## The minimum direct gap and electron affinity of films that contain oxygen

For this exercise, the minimum direct gap and electron affinity of 6 films that contain oxygen were calculated with PBE+D3, using Quantum ESPRESSO 7.5, and collected in the table below. Before these calculations, the crystal structures had been relaxed with PBEsol.

| crystal | crystal structure | film | minimum direct gap (eV) | electron affinity (eV) |
|---|---|---|---|---|
| GeSnO4(100) | Cmmm | 12.9 Å | 0.878 | 7.1 |
| ZnSb2O6(001) | P4_2/mnm | 18.7 Å | 0.818 | 6.3 |
| SiGeO4(100) | P-42_1m | 8.6 Å | 3.045 | 5.3 |
| AlInO3(11-20) | R3m | 9.7 Å | 1.464 | 4.3 |
| MgGeO3(001) | C2/c | 10.2 Å | 2.728 | 3.7 |
| LiAlO2(11-20) | R-3m | 8.4 Å | 3.535 | 2.3 |

The largest electron affinity in the table belonged to GeSnO4(100), at 7.1 eV, while LiAlO2(11-20) had the smallest electron affinity, at 2.3 eV. The table showed a tendency for the electron affinity to be smaller in crystals whose minimum direct gap was larger. One exception was GeSnO4(100). Its minimum direct gap of 0.878 eV was larger than the 0.818 eV of ZnSb2O6(001), but its electron affinity of 7.1 eV was larger than the 6.3 eV of ZnSb2O6(001).